We list below the surface energy, work function and mean nearest-neighbour distance of 14 films with (111) faces. None of these numbers is measured: all come from PBEsol calculations run in Quantum ESPRESSO.

```
crystal     crystal structure    film  surface energy (J/m²)  work function (eV)  mean nearest-neighbour distance (Å)
La3Mg(111)         Cu3Au type  14.5 Å                    0.8               3.168                                3.462
Zr3Al(111)         Cu3Au type   7.5 Å                    1.9               4.116                                2.976
Zr(111)                   fcc   5.1 Å                    1.7               4.218                                2.955
Au3Pd(111)         Cu3Au type   4.7 Å                    1.2               5.614                                2.800
Pt(111)                   fcc   6.8 Å                    1.9               5.936                                2.767
Pd(111)                   fcc  15.7 Å                    1.7               5.361                                2.741
Ir(111)                   fcc   8.8 Å                    2.6               5.589                                2.674
NiMo3(111)         Cu3Au type   8.8 Å                    2.9               4.895                                2.636
Mo(111)                   bcc   6.3 Å                    3.5               4.010                                2.595
Nb(111)                   bcc   4.8 Å                    2.7               3.783                                2.561
W(111)                    bcc   3.6 Å                    3.9               4.338                                2.489
MnNi3(111)         Cu3Au type   6.1 Å                    2.5               4.959                                2.451
Fe(111)                   bcc  12.1 Å                    3.2               4.068                                2.375
Cr(111)                   bcc   4.1 Å                    3.7               4.038                                2.164
```

The surface energy and the mean nearest-neighbour distance tend to move in opposite directions: crystals with a higher surface energy usually have a smaller mean nearest-neighbour distance. NiMo3(111) and MnNi3(111) go against this. Although NiMo3(111) has the higher surface energy of the two (2.9 J/m² and 2.5 J/m²), its mean nearest-neighbour distance of 2.636 Å is larger than the 2.451 Å of MnNi3(111). Of all the crystals in the table, La3Mg(111) has the largest mean nearest-neighbour distance, 3.462 Å, and Cr(111) the smallest, 2.164 Å.